Crystals of space group P-3m1 that contain nitrogen: density of states near the Fermi level and lattice parameter a

All values in this table were calculated with PBE, using SIESTA 5.4.2. It covers the density of states near the Fermi level and lattice parameter a of 10 crystals of space group P-3m1 that contain nitrogen.

| crystal | DOS within 0.2 eV of the Fermi level (states/eV per atom) | a (Å) |
|---|---|---|
| Ti4Nb2CN | 1.00 | 2.9874 |
| Ti4Ta2CN | 1.02 | 2.9897 |
| Ti2CN | 0.44 | 2.9971 |
| Nb4Si2CN | 0.41 | 3.2325 |
| LaAl2N3 | 0.18 | 3.1849 |
| Hf2Ti4CN | 0.81 | 3.0584 |
| Ti4V2CN | 1.17 | 2.9469 |
| Zr2RuN3 | 0.35 | 3.3005 |
| Hf2TaC2N | 0.24 | 3.2325 |
| Ti2MoN3 | 0.53 | 2.9927 |

In most cases, the crystals with the larger lattice parameter a showed the lower density of states near the Fermi level. Zr2RuN3 and LaAl2N3 went against this trend. Zr2RuN3 had the larger lattice parameter a of the two (3.3005 Å against 3.1849 Å), yet its density of states near the Fermi level was higher: 0.35 states/eV per atom against 0.18 states/eV per atom. The upper end of the lattice parameter a range was 3.3005 Å, for Zr2RuN3. The lower end was 2.9469 Å, for Ti4V2CN.